The effective hole mass and minimum direct gap of 9 sheets that contain zinc follow, all computed in VASP 6.6.1 with PBE+D3(BJ).

```
crystal	form	hole mass (mₑ)	minimum direct gap (eV)
Zn2PI	3 layers	0.2	1.0
ZnSnTe2	single layer	0.2	1.2
ZnSnSe2	single layer	0.2	1.3
ZnCd3Se4	5 layers	0.3	0.9
ZnGa2S4	single layer	0.6	1.4
MgZnBr4	single layer	0.8	3.6
Mg2ZnCl6	single layer	1.4	5.1
ZnSn3O4	single layer	4.3	2.6
ZnSn7O8	single layer	5.3	2.7
```

Splitting the table gives a mean effective hole mass of 2.5 mₑ for the 4 crystals that contain tin and 0.7 mₑ for the rest. Crystals with a larger minimum direct gap tend to have a larger effective hole mass as well. Exceptions exist, among them ZnSnTe2 and ZnCd3Se4. The minimum direct gap of ZnSnTe2 is larger (1.2 eV versus 0.9 eV), while its effective hole mass is smaller (0.2 mₑ versus 0.3 mₑ).